We begin with a table of 7 crystals that contain platinum, giving the volume per atom, shear modulus and formation energy of each as calculated with PET-OMat-S+D3(BJ) in the program UPET.

```
crystal                volume per atom (Å³)  shear modulus (GPa)  formation energy (eV/atom)
TiPtGe (half-Heusler)                17.351                   49                      −0.855
Pt4SeS7 (P3m1)                       17.633                   46                      −0.473
Ti2GaPt2Sb (I-42d)                   18.433                   57                      −0.809
HfPtGe (half-Heusler)                19.114                   60                      −0.954
PtSnS4 (P2/m)                        19.834                   31                      −0.525
ZrPtS4 (C2/m)                        20.143                   26                      −0.974
HfPtSe2S2 (Pm)                       21.129                   24                      −0.897
```

Of all the crystals listed, HfPtGe has the highest shear modulus (60 GPa) and HfPtSe2S2 the lowest (24 GPa). Crystals with a larger volume per atom tend, on the whole, to have a lower shear modulus. Compare HfPtGe with TiPtGe. The volume per atom of HfPtGe is larger (19.114 Å³ against 17.351 Å³), while its shear modulus is higher (60 GPa against 49 GPa). If we group together the 4 crystals that contain sulfur, their shear moduli average 32 GPa. The other crystals average 55 GPa.